Calculated lattice parameter a, lattice parameter b and band gap of crystals of space group C222_1 that contain oxygen

The following table holds calculated lattice parameter a, lattice parameter b and band gap for 7 crystals of space group C222_1 that contain oxygen. The calculations used PBEsol and were run in Quantum ESPRESSO.

\begin{tabular}{lrrr}
\hline
crystal & a (Å) & b (Å) & band gap (eV) \\
\hline
SiO2 & 4.9823 & 8.8411 & 5.61 \\
AlPO4 & 7.1330 & 7.1469 & 5.55 \\
GaPO4 & 6.9743 & 7.0013 & 4.58 \\
Y3TaO7 & 7.4590 & 10.4350 & 3.54 \\
SnSiO4 & 7.1895 & 7.2070 & 3.01 \\
Na2ZnGeO4 & 7.6611 & 7.7035 & 2.63 \\
Li2HgGeO4 & 7.5345 & 8.2625 & 1.51 \\
\hline
\end{tabular}

No crystal here exceeds Na2ZnGeO4 in lattice parameter a, and none falls below SiO2. Crystals with a larger lattice parameter a tend to have a smaller band gap, though not without exception. AlPO4 and GaPO4 go against this tendency: AlPO4 has the larger lattice parameter a of the two (7.1330 Å against 6.9743 Å), yet its band gap, 5.55 eV, is larger than that of GaPO4, 4.58 eV. AlPO4 and SnSiO4 have nearly the same lattice parameter a, 7.1330 Å and 7.1895 Å, but clearly different band gap: 5.55 eV against 3.01 eV.